### Calculated band gaps for crystals that contain titanium

This table collects calculated band gaps for 10 crystals that contain titanium. The calculations used MS2 and were carried out in GPAW. Before the present calculations, each structure was relaxed with PBE. Unlike the other columns, the mean atomic mass follows from the formula alone.

```json
[
  {"crystal": "Ti2AlRu", "structure": "P4/mmm", "mean atomic mass (u)": 55.9, "band gap (eV)": 0.000},
  {"crystal": "Ti2CoCu", "structure": "P4/nmm", "mean atomic mass (u)": 54.6, "band gap (eV)": 0.000},
  {"crystal": "TiNiGe", "structure": "Pnma", "mean atomic mass (u)": 59.7, "band gap (eV)": 0.000},
  {"crystal": "Ti2AlAg", "structure": "P4/mmm", "mean atomic mass (u)": 57.6, "band gap (eV)": 0.000},
  {"crystal": "Ti2CrCN2", "structure": "P-3m1", "mean atomic mass (u)": 31.3, "band gap (eV)": 0.000},
  {"crystal": "Ba2TiPbO6", "structure": "P4/mmm", "mean atomic mass (u)": 62.6, "band gap (eV)": 0.858},
  {"crystal": "TiGeO4", "structure": "Cmmm", "mean atomic mass (u)": 30.7, "band gap (eV)": 1.580},
  {"crystal": "Ca2ZrTiO6", "structure": "P4/mmm", "mean atomic mass (u)": 31.5, "band gap (eV)": 2.008},
  {"crystal": "TiO2", "structure": "I4_1/amd", "mean atomic mass (u)": 26.6, "band gap (eV)": 2.514},
  {"crystal": "ZrTi3O8", "structure": "Pm", "mean atomic mass (u)": 30.2, "band gap (eV)": 3.261}
]
```

A mean band gap of 2.044 eV is found for the 5 crystals that contain oxygen. The other crystals average 0.000 eV. As a rule, the mean atomic mass falls as the band gap rises, although individual crystals deviate. Compare Ba2TiPbO6 and Ti2AlRu: the band gap is 0.858 eV for Ba2TiPbO6 and 0.000 eV for Ti2AlRu, so Ba2TiPbO6 has the larger band gap. Its mean atomic mass is nevertheless higher, at 62.6 u against 55.9 u.